Below are 19 films with (11-20) faces with their minimum direct gap, ionisation energy and electron affinity. The values come from calculations with PBE, run in Quantum ESPRESSO 7.5.

| crystal | crystal structure | film | minimum direct gap (eV) | ionisation energy (eV) | electron affinity (eV) |
|---|---|---|---|---|---|
| Al3GaSb2P2(11-20) | R3m | 6.2 Å | 0.2 | 5.082 | 4.882 |
| GaInAsN(11-20) | R3m | 5.7 Å | 0.6 | 4.983 | 4.695 |
| Al2Ga2BiSb2As(11-20) | – | 9 Å, As at the surface | 0.7 | 4.698 | 4.012 |
| AlGaBiSb(11-20) | – | 9 Å, Bi at the surface | 0.7 | 4.412 | 3.842 |
| GaP(11-20) | R-3m | 3.9 Å | 0.9 | 5.025 | 4.309 |
| CaZn2As2(11-20) | P-3m1 | 8.4 Å | 0.9 | 4.188 | 3.294 |
| HfSiC2(11-20) | P3m1 | 6.6 Å | 1.0 | 3.823 | 2.860 |
| GaInN2(11-20) | R3m | 6.8 Å | 1.0 | 5.361 | 4.546 |
| Si3Sn(11-20) | R3m | 10.2 Å, H-capped | 1.0 | 4.620 | 3.591 |
| Zn2BeHg2Te5(11-20) | R3m | 8.8 Å | 1.1 | 5.154 | 4.022 |
| Al2In2SbP3(11-20) | – | 8 Å, Sb at the surface | 1.4 | 5.135 | 3.784 |
| Mg2PCl(11-20) | P3m1 | 9.9 Å | 1.5 | 5.057 | 3.539 |
| SnPbSeS(11-20) | R3m | 4.3 Å | 1.5 | 4.706 | 3.301 |
| BaSrO2(11-20) | – | 8 Å, Ba at the surface | 1.7 | 2.946 | 1.258 |
| LiCuHBr(11-20) | R3m | 7.5 Å | 2.5 | 5.128 | 2.578 |
| ZnS(11-20) | R3m | 5.8 Å | 2.6 | 6.160 | 3.568 |
| ScTlS2(11-20) | P6_3/mmc | 3.8 Å | 2.6 | 5.798 | 3.192 |
| AlH3(11-20) | R-3c | 4.5 Å | 3.0 | 6.378 | 3.394 |
| KYF4(11-20) | R-3m | 4.0 Å | 6.5 | 7.852 | 1.319 |

Crystals with a larger minimum direct gap mostly have a smaller electron affinity. ZnS(11-20) is an exception. Its minimum direct gap is larger than that of HfSiC2(11-20) (2.6 eV against 1.0 eV). But its electron affinity is larger: 3.568 eV against 2.860 eV. Compare also Al2In2SbP3(11-20) with CaZn2As2(11-20). Al2In2SbP3(11-20) has the larger minimum direct gap of the two (1.4 eV and 0.9 eV). Even so, the electron affinity of Al2In2SbP3(11-20) is larger: 3.784 eV, against 3.294 eV for CaZn2As2(11-20). The 6 crystals that contain gallium have a mean minimum direct gap of 0.7 eV. The others have a mean of 2.1 eV. The largest value of the minimum direct gap is 6.5 eV, for KYF4(11-20). The smallest is 0.2 eV, for Al3GaSb2P2(11-20).